For 9 crystals of space group P3m1 that contain tin, the density and volume per atom were calculated with GFN1-xTB using tblite 0.8.0. The results are collected in the following table.

```json
[
  {"crystal": "Si5Ge6Sn", "density (g/cm³)": 4.03, "volume per atom (Å³)": 23.850},
  {"crystal": "SiGe3Sn4", "density (g/cm³)": 5.33, "volume per atom (Å³)": 28.092},
  {"crystal": "Ge11Sn5", "density (g/cm³)": 5.40, "volume per atom (Å³)": 26.773},
  {"crystal": "SiGeSn2", "density (g/cm³)": 5.08, "volume per atom (Å³)": 27.639},
  {"crystal": "Si3Sn5", "density (g/cm³)": 4.83, "volume per atom (Å³)": 29.124},
  {"crystal": "Si3Sn", "density (g/cm³)": 3.49, "volume per atom (Å³)": 24.109},
  {"crystal": "Si2Ge5Sn", "density (g/cm³)": 4.54, "volume per atom (Å³)": 24.608},
  {"crystal": "Si4SnC3", "density (g/cm³)": 4.00, "volume per atom (Å³)": 13.863},
  {"crystal": "Ge3Sn4Pb", "density (g/cm³)": 6.13, "volume per atom (Å³)": 30.488}
]
```

At the two ends of the range in density are Si3Sn, with 3.49 g/cm³, and Ge3Sn4Pb, with 6.13 g/cm³. Crystals with a higher density tend to have a larger volume per atom as well, although the relation is not strict. Not every pair follows the trend, however. Ge11Sn5 has a higher density than Si3Sn5, with 5.40 g/cm³ compared with 4.83 g/cm³, but its volume per atom of 26.773 Å³ is smaller than the 29.124 Å³ of Si3Sn5. For each crystal, the density follows from the mean atomic mass in u divided by the volume per atom in Å³, multiplied by 1.6605 to convert to g/cm³. Averaged over the 6 crystals that contain germanium, the density is 5.08 g/cm³. For the others, the average is 4.11 g/cm³. Although the density is almost identical for Si5Ge6Sn (4.03 g/cm³) and Si4SnC3 (4.00 g/cm³), the volume per atom is 23.850 Å³ for the former and 13.863 Å³ for the latter.